## Mean nearest-neighbour distance and lattice parameter c of crystals of space group C2/m that contain gold

Each of the 8 crystals of space group C2/m that contain gold in the table was calculated with PBE in CP2K, and the table gives the resulting mean nearest-neighbour distance and lattice parameter c.

```
crystal	mean nearest-neighbour distance (Å)	c (Å)
InAu7O4	2.1043	10.009
Hf4Al6CuAu	2.7259	9.171
CuAu2Sn3	2.7488	9.321
Li2Au5	2.7530	8.720
Hf4Al6AgAu	2.7866	9.239
MgHf4Al6Au	2.7964	9.254
CsAuBr3	2.7987	7.953
K4AgAuBi2	3.2433	6.650
```

In lattice parameter c, the table spans from K4AgAuBi2, at 6.650 Å, up to InAu7O4, at 10.009 Å. In most pairs of crystals, the one with the larger lattice parameter c has the smaller mean nearest-neighbour distance. A departure from this pattern is seen for MgHf4Al6Au and Hf4Al6CuAu. Their lattice parameters c are 9.254 Å and 9.171 Å, so MgHf4Al6Au has the larger lattice parameter c, but the mean nearest-neighbour distances are 2.7964 Å and 2.7259 Å, so the mean nearest-neighbour distance of MgHf4Al6Au is larger.